This table covers 12 crystals that contain phosphorus. It gives their band gaps, calculated with PBEsol+D3(BJ). The program was Quantum ESPRESSO. Before these calculations, the structures were relaxed with PBEsol. Mean atomic mass comes from the chemical formula alone, not from the calculations. Expect the PBEsol+D3(BJ) band gaps to be smaller than measured values. A calculated result says nothing about synthesis. Some of these crystals are known only on paper.

| crystal | structure | mean atomic mass (u) | band gap (eV) |
|---|---|---|---|
| In6As5P | P3m1 | 91 | 0.00 |
| AlGaInP3 | Cm | 51 | 1.42 |
| CaPb2P2 | P-3m1 | 103 | 0.00 |
| Al4As3P | Cm | 45 | 1.58 |
| CaBe2P2 | P-3m1 | 24 | 0.62 |
| LiMgP | half-Heusler | 21 | 1.40 |
| CaZn2P2 | P-3m1 | 47 | 0.73 |
| Ga4InSbP4 | R3m | 64 | 0.00 |
| Al7SbAs5P | R3m | 51 | 0.30 |
| GaInSbP | P3m1 | 84 | 0.00 |
| CaCd2P2 | P-3m1 | 65 | 0.85 |
| In7SbAs5P | R3m | 95 | 0.00 |

Split the table. The 4 crystals that contain antimony average 0.07 eV in band gap. The others average 0.82 eV. In most cases a larger band gap goes with a lower mean atomic mass. This is a tendency, not a law. Not every pair fits. For AlGaInP3 the band gap is 1.42 eV and the mean atomic mass is 51 u. For CaBe2P2 they are 0.62 eV and 24 u. The mean atomic mass of AlGaInP3 is higher, although its band gap is larger. CaCd2P2 is also an exception. Its band gap is larger than that of Al7SbAs5P, 0.85 eV against 0.30 eV. Yet its mean atomic mass is higher: 65 u against 51 u.